Crystals of the CsCl type: volume per atom and density

The table below gives the volume per atom and density of 17 crystals of the CsCl type, calculated with PBE in the unnamed code. The mean atomic mass follows from the formula of each crystal and was not calculated.

\begin{tabular}{lrrr}
\hline
crystal & mean atomic mass (u) & volume per atom (Å³) & density (g/cm³) \\
\hline
CdOs & 151 & 16.8 & 14.98 \\
OsSi & 109 & 13.0 & 13.96 \\
ScW & 114 & 18.5 & 10.27 \\
CdTe & 120 & 27.1 & 7.35 \\
VAs & 63 & 14.5 & 7.24 \\
CoSi & 44 & 10.8 & 6.68 \\
SnH & 60 & 15.4 & 6.47 \\
GaGe & 71 & 19.2 & 6.15 \\
ZnC & 39 & 10.5 & 6.14 \\
AlFe & 41 & 11.9 & 5.79 \\
ScBr & 62 & 20.2 & 5.13 \\
BeBr & 44 & 16.9 & 4.38 \\
CsCl & 84 & 37.2 & 3.76 \\
MgCr & 38 & 18.4 & 3.45 \\
AlC & 19 & 9.8 & 3.30 \\
RbCl & 60 & 32.1 & 3.13 \\
KCl & 37 & 28.3 & 2.19 \\
\hline
\end{tabular}

Of all the crystals listed, CdOs has the highest density (14.98 g/cm³) and KCl the lowest (2.19 g/cm³). A higher density usually goes with a higher mean atomic mass in this table. This is a tendency, and it has exceptions. CoSi and CsCl run against this: CoSi has the higher density (6.68 g/cm³ against 3.76 g/cm³), yet its mean atomic mass is lower (44 u against 84 u). The comparison of CsCl and CoSi shows that mass alone does not set the density. CsCl has the heavier atoms, yet its volume per atom of 37.2 Å³ exceeds the 10.8 Å³ of CoSi by enough to make CsCl the less dense crystal. ZnC and RbCl likewise do not follow the tendency. With 6.14 g/cm³, ZnC has the higher density (compared with 3.13 g/cm³ for RbCl), but the mean atomic mass of ZnC is lower, 39 u as opposed to 60 u. Why is RbCl less dense than ZnC when its atoms are heavier? Its atoms occupy more space (32.1 Å³ against 10.5 Å³ per atom). With density given by mean atomic mass over volume per atom, this difference in volume decides the comparison. The 3 crystals that contain chlorine have a mean density of 3.03 g/cm³. For the others the mean is 7.24 g/cm³. The series KCl 2.19 g/cm³, RbCl 3.13 g/cm³, CsCl 3.76 g/cm³ swaps one element for its heavier neighbour in the same group, and the density rises throughout. The density hardly differs between CdTe (7.35 g/cm³) and VAs (7.24 g/cm³). The mean atomic mass, on the other hand, does: 120 u against 63 u.